Crystals that contain iron: calculated maximum atomic spin moments

The values of maximum atomic spin moments below were calculated, not measured. They cover 13 crystals that contain iron and were obtained with LDA in Quantum ESPRESSO. Before these calculations, the structures had been relaxed with r2SCAN. The mean atomic mass is not a result of the calculations. It follows from the formula.

| crystal | structure | mean atomic mass (u) | max. spin moment of an atom (μB) |
|---|---|---|---|
| Li3Fe3PdO8 | R-3m | 28.2 | 1.99 |
| MnFeO3 | R3c | 31.8 | 0.00 |
| FeO | rock salt | 35.9 | 3.42 |
| RbFeF3 | cubic perovskite | 39.7 | 3.31 |
| Sr2NbFeO6 | P4/mmm | 42.0 | 2.93 |
| Ba2NbFeO6 | P4/mmm | 51.9 | 3.20 |
| BaLa2FeO6 | R-3 | 56.7 | 1.65 |
| Mn3Fe3SbP2 | P-6 | 57.3 | 2.62 |
| ZrFe6Ge6 | P6/mmm | 66.3 | 1.75 |
| LaFe5 | P6/mmm | 69.7 | 2.31 |
| Fe6CoPt | P4/mmm | 73.6 | 2.73 |
| Fe2NiCu4Pt | Amm2 | 77.5 | 2.82 |
| FeTe | NiAs type | 91.7 | 2.28 |

The largest maximum atomic spin moment belongs to FeO. The smallest belongs to MnFeO3. Between the maximum atomic spin moment and the mean atomic mass, this table shows no clear connection.